The following table gives calculated mean nearest-neighbour distance and density of states near the Fermi level for 16 films that contain tantalum. The calculations used PBE and were carried out in GPAW 26.7.0.

| crystal | crystal structure | film | mean nearest-neighbour distance (Å) | DOS within 0.2 eV of the Fermi level (states/eV per atom) |
|---|---|---|---|---|
| TaW(010) | Cmmm | 13.9 Å | 2.7618 | 0.863 |
| Ta2W(001) | – | 10 Å, W at the surface | 2.7502 | 1.451 |
| Ti2Ta3W5(010) | – | 12 Å, Ti at the surface | 2.7346 | 1.192 |
| TaWMo(11-20) | P3m1 | 6.8 Å | 2.7144 | 0.998 |
| ScTaGe4(110) | F222 | 8.9 Å | 2.6297 | 0.547 |
| TaSiGe(0001) | P3_212 | 13.4 Å | 2.6095 | 0.628 |
| TaCu(11-20) | WC type | 8.4 Å | 2.6070 | 0.962 |
| TaAlNiRu(110) | P4mm | 10.7 Å | 2.5530 | 0.874 |
| TiTaSi2(11-20) | R-3m | 7.2 Å | 2.5159 | 0.784 |
| TaS(11-20) | WC type | 8.2 Å | 2.4870 | 0.724 |
| TaNb5P6(010) | Imm2 | 5.0 Å | 2.4583 | 0.912 |
| HfTaC2(001) | – | 9 Å, Ta at the surface | 2.1913 | 0.188 |
| Ta2C(10-10) | CdI2 type | 13.5 Å | 2.1684 | 0.657 |
| TaNb2C3(001) | I4/mmm | 6.7 Å | 2.1667 | 0.379 |
| TaNbC2(100) | C2/m | 6.3 Å | 2.1336 | 0.402 |
| TaSiC2(11-20) | R3m | 8.0 Å | 1.9155 | 0.243 |

The table shows a positive tendency between density of states near the Fermi level and mean nearest-neighbour distance. A higher density of states near the Fermi level mostly comes with a larger mean nearest-neighbour distance. A counterexample: TaNb5P6(010) (density of states near the Fermi level 0.912 states/eV per atom, mean nearest-neighbour distance 2.4583 Å) and ScTaGe4(110) (density of states near the Fermi level 0.547 states/eV per atom, mean nearest-neighbour distance 2.6297 Å). The density of states near the Fermi level of TaNb5P6(010) is higher, yet its mean nearest-neighbour distance is smaller. TaWMo(11-20) and TaW(010) form a further exception. TaWMo(11-20) has 0.998 states/eV per atom for its density of states near the Fermi level and TaW(010) has 0.863 states/eV per atom, so the density of states near the Fermi level of TaWMo(11-20) is higher. Even so, TaWMo(11-20) has a mean nearest-neighbour distance of 2.7144 Å, which is smaller than the 2.7618 Å of TaW(010). The highest density of states near the Fermi level in the table belongs to Ta2W(001), and the lowest density of states near the Fermi level belongs to HfTaC2(001).